## Screening results: Young's modulus, elastic constant C12 and lattice parameter a for crystals with the rock-salt structure

For this screening we calculated the Young's modulus, elastic constant C12 and lattice parameter a of 9 crystals with the rock-salt structure using r2SCAN as implemented in the unnamed plane-wave code, and the results are collected in the table.

| crystal | Young's modulus (GPa) | C12 (GPa) | a (Å) |
|---|---|---|---|
| TaN | 314.6 | 150.93 | 4.396 |
| TaAs | 150.9 | 57.19 | 5.239 |
| CeS | 140.9 | 14.46 | 5.686 |
| ZnS | 137.4 | 69.91 | 5.062 |
| YS | 123.5 | 29.54 | 5.526 |
| LaS | 109.0 | 25.68 | 5.889 |
| PbS | 81.6 | 17.65 | 5.974 |
| PbSe | 74.4 | 13.29 | 6.178 |
| BaS | 65.1 | 17.61 | 6.425 |

At the top of the range, the lattice parameter a of BaS is largest, at 6.425 Å. At the bottom sits TaN, with 4.396 Å. There is a general tendency for a higher Young's modulus to come with a smaller lattice parameter a, with some exceptions. Compare TaAs with ZnS: the Young's modulus is higher for TaAs (150.9 GPa against 137.4 GPa), while the lattice parameter a is larger (5.239 Å against 5.062 Å).